## Calculated maximum atomic spin moment and maximum gap near the Fermi level across point defects in crystals that contain lead

Listed below are 16 point defects in crystals that contain lead, each with its maximum atomic spin moment and maximum gap near the Fermi level as calculated with HSE06 in VASP. Structural relaxation preceded these calculations and was done with r2SCAN.

```
crystal,crystal structure,defect,max. spin moment of an atom (μB),max. gap near the Fermi level (eV)
PbTe,rock salt,"V-doped, cell of 32 atoms",2.69,1.4
PbSe2,I4/mcm,12.5% V,2.38,0.4
PbS,rock salt,"Ni-doped, cell of 32 atoms",1.53,1.0
ZrTiPb2O6,Pmm2,8.33% F,0.86,1.7
Ba2TiPbO6,Fm-3m,"N-doped, cell of 30 atoms",0.69,0.8
Ca2PbO4,Pbam,"Ca vacancy, cell of 27 atoms",0.67,1.3
PbSnS2,Amm2,"S-on-Pb antisite, cell of 24 atoms",0.67,0.5
PbO2,Pbcn,"Ga-doped, cell of 24 atoms",0.45,0.6
WPbO4,P2_13,"V-doped, cell of 24 atoms",0.42,4.4
PbCl2,Pnma,"Tl-doped, cell of 24 atoms",0.37,3.1
PbTiO3,P4mm,"Te-doped, cell of 40 atoms",0.29,2.4
Sn2Pb4Te5Se,P3m1,"In-doped, cell of 36 atoms",0.20,0.3
CaHf2PbO6,Imm2,"Ag-doped, cell of 40 atoms",0.13,4.0
SnPb3O6,R-3,16.7% In,0.12,1.4
Pb2TeS,R-3m,14.3% As,0.07,0.7
PbSe,rock salt,3.7% Hf,0.00,1.0
```

No clear connection between the maximum atomic spin moment and the maximum gap near the Fermi level appears in these data. At the top of the range in maximum atomic spin moment stands V-doped PbTe with 2.69 μB, while PbSe with 3.7% Hf, with 0.00 μB, sits at the bottom.